## Volume per atom, lattice parameter c and lattice parameter b of crystals of space group Ama2 that contain tin

For 7 crystals of space group Ama2 that contain tin we calculated the volume per atom, lattice parameter c and lattice parameter b with PBE, using Quantum ESPRESSO 7.5. The results are collected in the table below.

```
crystal     volume per atom (Å³)  c (Å)   b (Å)
SnPb2S4                    27.66  7.448  10.456
SnPb2Se4                   30.99  7.696  10.771
SnPb2Te4                   37.34  8.119  11.430
Nb2VSn                     17.72  7.452   7.340
BaCu2SnSe4                 27.44  6.849  11.427
Ca2SnS4                    25.04  7.016  10.199
Sr2SnS4                    27.74  7.312  10.511
```

In general, the lattice parameter b tends to be larger where the volume per atom is larger. Sr2SnS4 and BaCu2SnSe4 depart from this pattern: with 27.74 Å³ against 27.44 Å³, Sr2SnS4 has the larger volume per atom, yet its lattice parameter b of 10.511 Å is smaller than the 11.427 Å found for BaCu2SnSe4.